Results for sheets that contain selenium: work function and density of states near the Fermi level

For 8 sheets that contain selenium, we calculated the work function and density of states near the Fermi level with PBEsol, using CP2K. The results are collected in the table below. The geometries used throughout were relaxed beforehand with PBE+D3(BJ), a different method from the one used for the properties.

| crystal | form | work function (eV) | DOS within 0.2 eV of the Fermi level (states/eV per atom) |
|---|---|---|---|
| NbSeS | 4 layers | 5.76 | 0.858 |
| TaMoSe2S2 | single layer | 5.68 | 0.595 |
| TaSe2 | parallel, Se over a hollow | 5.45 | 0.778 |
| HfVSe4 | single layer | 5.45 | 0.423 |
| TaSn3Se8 | 2 layers | 5.33 | 0.166 |
| TaWSe4 | single layer | 5.30 | 0.568 |
| PtSe2 | 5 layers | 4.76 | 0.211 |
| ReMoSe4 | single layer | 4.33 | 0.418 |

On the whole, the density of states near the Fermi level rises with the work function. Compare TaSn3Se8 and ReMoSe4. TaSn3Se8 has the larger work function, 5.33 eV against 4.33 eV, yet the density of states near the Fermi level of TaSn3Se8, at 0.166 states/eV per atom, is lower than the 0.418 states/eV per atom of ReMoSe4. TaSn3Se8 (5.33 eV) and TaWSe4 (5.30 eV) match closely in work function. Their density of states near the Fermi level, however, is 0.166 states/eV per atom and 0.568 states/eV per atom, respectively.